# Comparison of crystals of space group P-3m1 that contain phosphorus by density, maximum zone-centre phonon frequency without LO shift and lattice parameter a

This entry collects 8 crystals of space group P-3m1 that contain phosphorus. For each one, the density, maximum zone-centre phonon frequency without LO shift and lattice parameter a were calculated with SevenNet-l3i5, and the runs were done in SevenNet.

```
crystal    density (g/cm³)  max. phonon at Γ, no LO shift (cm⁻¹)  a (Å)
Nb4BPO2                7.5                                 779.5   3.05
Nb4BPS2                6.5                                 569.9   3.37
ReMoP2                 9.9                                 432.2   3.28
Nb4BPTe2               7.6                                 489.9   3.63
SrCa2P2                2.7                                 253.2   4.72
SrCd2P2                5.1                                 234.1   4.39
MnNiP2                 5.8                                 284.6   3.33
Li3Bi2PS6              4.6                                 424.7   3.86
```

The density spans a range from 2.7 g/cm³ for SrCa2P2 up to 9.9 g/cm³ for ReMoP2, which mark the lowest and highest values in the set. By and large, the lattice parameter a and the density move in opposite directions here: where the lattice parameter a is larger, the density is usually lower. There are exceptions, Nb4BPTe2 among them. Its lattice parameter a (3.63 Å) is larger than that of MnNiP2 (3.33 Å), while its density (7.6 g/cm³) is higher than that of MnNiP2 (5.8 g/cm³). With a lattice parameter a of 3.28 Å, ReMoP2 is close to MnNiP2 at 3.33 Å. Their densities are not close, though, at 9.9 g/cm³ and 5.8 g/cm³.